We calculated the distance to the site's neighbours and substitution energy of 10 point defects in crystals that contain tantalum with PBEsol, using the unnamed code, and the results are collected in the following table.

```
crystal    crystal structure                      defect  mean distance to neighbours (Å)  substitution energy (eV)
TaSi4C5                 P3m1  Bi-doped, cell of 40 atoms                            2.392                     3.986
Ta5Si3                I4/mcm  In-doped, cell of 32 atoms                            2.842                     2.045
TaC                rock salt  Cr-doped, cell of 32 atoms                            2.172                     1.986
Ta2O5                   C2/c  Ce-doped, cell of 42 atoms                            2.222                     1.908
TaNb3Al12               P2/m  Ni-doped, cell of 32 atoms                            2.773                     0.990
Ta2GaC              P6_3/mmc  Zn-doped, cell of 32 atoms                            2.948                     0.479
Ta2Nb4C3                  Cm   W-doped, cell of 27 atoms                            2.140                     0.479
Ta                       bcc  Ni-doped, cell of 32 atoms                            2.782                     0.074
TaB2                  P6/mmm  Ti-doped, cell of 24 atoms                            2.397                    -1.542
Ta2CN                 Cmc2_1   O-doped, cell of 32 atoms                            2.265                    -1.668
```

Within this set, the distance to the site's neighbours does not vary in any consistent way with the substitution energy. The substitution energy ranges from -1.668 eV for O-doped Ta2CN to 3.986 eV for Bi-doped TaSi4C5.

Each defect is taken to be neutral, and the energies refer to atoms added or removed by exchange with the pure elements.